The following 10 crystals of space group Cmmm are listed with their densities of states near the Fermi level, as calculated with r2SCAN in the program Quantum ESPRESSO. The geometries come from an earlier relaxation with PBEsol. The column for mean atomic mass is derived from the formula rather than from the calculations.

```
crystal   DOS within 0.2 eV of the Fermi level (states/eV per atom)  mean atomic mass (u)
Cr3Mo                                                          0.64                    63
ZrSi                                                           0.41                    60
TiSi                                                           0.51                    38
RuWMoB2                                                        0.67                    80
Ti2NbMo3                                                       1.00                    79
FeCo                                                           0.45                    57
TiW                                                            1.28                   116
FeWMoB2                                                        0.42                    71
TiTa                                                           1.61                   114
TaNbO4                                                         0.46                    56
```

Crystals with a higher mean atomic mass tend to have a higher density of states near the Fermi level as well. One counterexample is ZrSi, whose mean atomic mass of 60 u is higher than that of TiSi (38 u), although its density of states near the Fermi level, 0.41 states/eV per atom, is lower than the 0.51 states/eV per atom of TiSi. FeWMoB2 and TaNbO4 also go against the trend. FeWMoB2 has the higher mean atomic mass of the two, 71 u against 56 u, and still its density of states near the Fermi level is lower, with 0.42 states/eV per atom for FeWMoB2 and 0.46 states/eV per atom for TaNbO4.